The maximum atomic spin moment and maximum shift of a host atom of 13 nitrogen interstitials are tabulated below. I obtained them from calculations with PBE, carried out in the unnamed code.

```
crystal    crystal structure                            defect  max. spin moment of an atom (μB)  max. shift of a host atom (Å)
TiCrMo2B4               Amm2  N interstitial, cell of 25 atoms                               0.4                          0.478
TiCoGe                 P-62m  N interstitial, cell of 28 atoms                               0.5                          0.268
Si5GeN8                   Pm  N interstitial, cell of 43 atoms                               0.2                          0.531
NaLiCr2O4                P-1  N interstitial, cell of 33 atoms                               2.3                          1.018
YGa2N3                  P3m1  N interstitial, cell of 25 atoms                               0.2                          0.422
FePt3                 P4/mmm  N interstitial, cell of 33 atoms                               3.3                          0.128
Co8Si3Ge                  Pm  N interstitial, cell of 25 atoms                               0.7                          0.382
Ti2N2O                Cmc2_1  N interstitial, cell of 31 atoms                               0.1                          0.668
MnS                    I-4m2  N interstitial, cell of 33 atoms                               3.8                          0.483
AlGaIn2N4                I-4  N interstitial, cell of 33 atoms                               0.2                          0.765
MnTe               NiAs type  N interstitial, cell of 37 atoms                               4.1                          0.835
SrLiN               P4_2/mmc  N interstitial, cell of 25 atoms                               0.1                          0.630
FeCo2MoP2              P-62m  N interstitial, cell of 37 atoms                               1.8                          0.870
```

I find the largest maximum shift of a host atom for the N interstitial in NaLiCr2O4, 1.018 Å, and the smallest maximum shift of a host atom for the N interstitial in FePt3, 0.128 Å. Comparing maximum shift of a host atom with maximum atomic spin moment across these crystals gives no recognisable trend. Mean maximum shift of a host atom: 0.394 Å for the 3 crystals that contain germanium, 0.630 Å for the others.